Table: lattice parameter c and mean nearest-neighbour distance of crystals of the NiAs type that contain lead

This table covers 10 crystals of the NiAs type that contain lead. It shows lattice parameter c and mean nearest-neighbour distance. These were computed with PET-OMat-S, using UPET. Unlike the other columns, the mean atomic mass is not computed. The formula gives it.

| crystal | c (Å) | mean atomic mass (u) | mean nearest-neighbour distance (Å) |
|---|---|---|---|
| PbTe | 7.986 | 167 | 3.31 |
| PbSe | 7.560 | 143 | 3.13 |
| PbS | 7.320 | 120 | 3.02 |
| AuPb | 5.893 | 202 | 2.98 |
| MgPb | 5.845 | 116 | 3.01 |
| RhPb | 5.789 | 155 | 2.78 |
| PdPb | 5.732 | 157 | 2.86 |
| IrPb | 5.674 | 200 | 2.81 |
| PtPb | 5.526 | 201 | 2.83 |
| GaPb | 5.071 | 138 | 2.84 |

As a rule, a larger lattice parameter c comes with a larger mean nearest-neighbour distance. The rule is not strict. Compare RhPb with GaPb. RhPb has the larger lattice parameter c: 5.789 Å against 5.071 Å. Its mean nearest-neighbour distance is smaller, though: 2.78 Å against 2.84 Å. The lattice parameter c ranges from 5.071 Å for GaPb to 7.986 Å for PbTe.